### Computed mean nearest-neighbour distance and surface energy for a set of films that contain tin

Calculations with MACE-MPA-0 in MACE yielded the mean nearest-neighbour distance and surface energy of 15 films that contain tin, which are listed below.

```
crystal,crystal structure,film,mean nearest-neighbour distance (Å),surface energy (J/m²)
GeSnO4(100),Pmn2_1,6.2 Å,1.8644,1.1
Ni2CuSn(100),Ama2,4.3 Å,2.5342,1.1
ZnSnN2(11-20),R3m,6.8 Å,2.0135,1.1
Sr2TiSnO6(100),I4/m,11.2 Å,2.0659,1.0
NiIrSn4(101),P4/mmm,3.6 Å,2.7176,0.7
InPtSn(010),Pmmn,4.5 Å,2.7463,0.7
CuAuSn2(001),Pnnm,8.7 Å,2.6959,0.6
ZnSnO3(0001),R-3,18.7 Å,2.0314,0.5
Mg3Sn(0001),P6_3/mmc,12.9 Å,3.1433,0.5
CaSn(010),Cmcm,22.9 Å,3.1307,0.4
ZnSnSb2(110),I-42d,4.4 Å,2.7078,0.4
SnSe(110),rock salt,10.5 Å,2.8988,0.3
SnPb(11-20),R-3m,5.1 Å,3.2302,0.3
PbSnS2(110),Pmc2_1,5.9 Å,2.6397,0.1
Cs2SnI6(111),Fm-3m,20.9 Å,3.2057,0.0
```

The mean nearest-neighbour distance tends to be smaller where the surface energy is higher, although the trend is not strict. Not all crystals follow this pattern. The surface energy is higher for Mg3Sn(0001) (0.5 J/m²) than for PbSnS2(110) (0.1 J/m²), whereas the mean nearest-neighbour distance of Mg3Sn(0001) (3.1433 Å) is larger than that of PbSnS2(110) (2.6397 Å). Separating the 3 crystals that contain oxygen from the others gives mean values of the surface energy of 0.9 J/m² and 0.5 J/m², respectively.